This table lists net spin moment per atom and band gap for 14 crystals that contain rubidium, all calculated with r2SCAN in VASP. For the structures, we started from ones relaxed with PBE.

\begin{tabular}{lrrr}
\hline
crystal & structure & net moment per atom (μB) & band gap (eV) \\
\hline
Rb2KCrF6 & Fm-3m & 0.300 & 3.52 \\
Rb2NaCrF6 & Fm-3m & 0.300 & 3.37 \\
RbVF3 & cubic perovskite & 0.000 & 2.68 \\
RbMnF3 & cubic perovskite & 1.000 & 2.51 \\
RbKMn2F6 & Fm-3m & 1.000 & 2.35 \\
Rb2MnS2 & Ibam & 1.000 & 2.03 \\
Rb2MnTe2 & Ibam & 1.000 & 1.81 \\
RbIn2MoF6 & Fm-3m & 0.300 & 0.62 \\
RbFe2S3 & Cmcm & 0.833 & 0.00 \\
Rb4CoAuC4 & P-3m1 & 0.043 & 0.00 \\
Rb4VS4 & P-43m & 0.111 & 0.00 \\
RbLaRu2O6 & P4/mmm & 0.400 & 0.00 \\
RbScCuN2 & P-4m2 & 0.189 & 0.00 \\
Rb2CrHgF6 & Fm-3m & 0.247 & 0.00 \\
\hline
\end{tabular}

Take the 7 crystals that contain fluorine: mean band gap 2.15 eV. The others: mean band gap 0.55 eV. There's no obvious trend connecting net spin moment per atom with band gap in these data.